A look at the distance to the site's neighbours and density of states near the Fermi level of point defects in crystals that contain nickel

The table below lists the distance to the site's neighbours and density of states near the Fermi level of 10 point defects in crystals that contain nickel. I calculated all values with PBE in VASP.

```
crystal     crystal structure                                             defect  mean distance to neighbours (Å)  DOS within 0.4 eV of the Fermi level (states/eV per atom)
NiO                    I4/mmm  12.5% Fe, +2.4% biaxial strain in the (001) plane                             2.13                                                        0.7
Co2NiSi6                P-3m1                                           4.17% In                             2.49                                                        0.3
Ni2B                   I4/mcm                         Zn-doped, cell of 24 atoms                             2.51                                                        0.6
Co2Ni9Pt               P4/mmm                                           11.1% Cu                             2.51                                                        1.4
HfNi2             cubic Laves                         Ir-doped, cell of 24 atoms                             2.53                                                        0.8
FeCo3Ni3Pt               P4mm  8.33% Cu, −1.5% biaxial strain in the (001) plane                             2.53                                                        1.1
Co8Ni3Ir3                P3m1                                           12.5% Fe                             2.56                                                        1.2
NiPtSi2                Pmc2_1                                           12.5% Cu                             2.59                                                        0.3
TiNiSi                 P4/nmm                                              25% V                             2.67                                                        0.7
Ti2NiPtSi4                 Pm                                           6.25% Bi                             2.84                                                        0.5
```

Here the distance to the site's neighbours and the density of states near the Fermi level appear to go their own ways. Averaging the distance to the site's neighbours gives 2.65 Å for the 4 crystals that contain silicon and 2.46 Å for all the others.